## Crystals that contain mercury and their calculated mean nearest-neighbour distance, maximum atomic spin moment, density and formation energy

This table gives the mean nearest-neighbour distance, maximum atomic spin moment, density and formation energy of 11 crystals that contain mercury, as obtained from PBEsol calculations carried out in VASP.

| crystal | structure | mean nearest-neighbour distance (Å) | max. spin moment of an atom (μB) | density (g/cm³) | formation energy (eV/atom) |
|---|---|---|---|---|---|
| CsRbMnHgF6 | P4/nmm | 2.1964 | 2.78 | 5.0 | -2.366 |
| VAl4HgSe8 | F-43m | 2.5280 | 2.43 | 5.3 | -0.642 |
| KNdMgHg | F-43m | 3.4130 | 3.34 | 5.5 | 0.040 |
| MnHgS2 | Cm | 2.3864 | 4.05 | 5.9 | -0.323 |
| Mn2HgTe3 | I-4m2 | 2.7130 | 4.22 | 6.1 | 0.037 |
| Ba4CoCuHg2O8 | I4/mmm | 2.1358 | 1.56 | 7.0 | -1.687 |
| Sr2HgOsO6 | Fm-3m | 2.1494 | 1.29 | 7.7 | -1.599 |
| MnHgTe2 | Pmmm | 2.9325 | 4.12 | 8.4 | 0.036 |
| Mn4HgPb | P-6m2 | 2.6345 | 3.43 | 10.7 | 0.504 |
| Co6HgSn | R-3m | 2.5102 | 1.72 | 11.0 | 0.250 |
| Mn2NiHg3 | P4/mmm | 2.7600 | 3.70 | 13.0 | 0.261 |

Of all entries, Mn2HgTe3 shows the largest maximum atomic spin moment, at 4.22 μB, while Sr2HgOsO6 shows the smallest maximum atomic spin moment, at 1.29 μB. Looking down the table, one sees that the mean nearest-neighbour distance mostly follows the maximum atomic spin moment: crystals with a larger maximum atomic spin moment usually have a larger mean nearest-neighbour distance. A comparison of MnHgS2 with KNdMgHg runs against this tendency: MnHgS2 has a larger maximum atomic spin moment (4.05 μB against 3.34 μB), and yet its mean nearest-neighbour distance, 2.3864 Å, is smaller than the 3.4130 Å of KNdMgHg. CsRbMnHgF6 and Co6HgSn are likewise an exception, since CsRbMnHgF6 has the larger maximum atomic spin moment, 2.78 μB compared with 1.72 μB, but a mean nearest-neighbour distance that is smaller: 2.1964 Å compared with 2.5102 Å.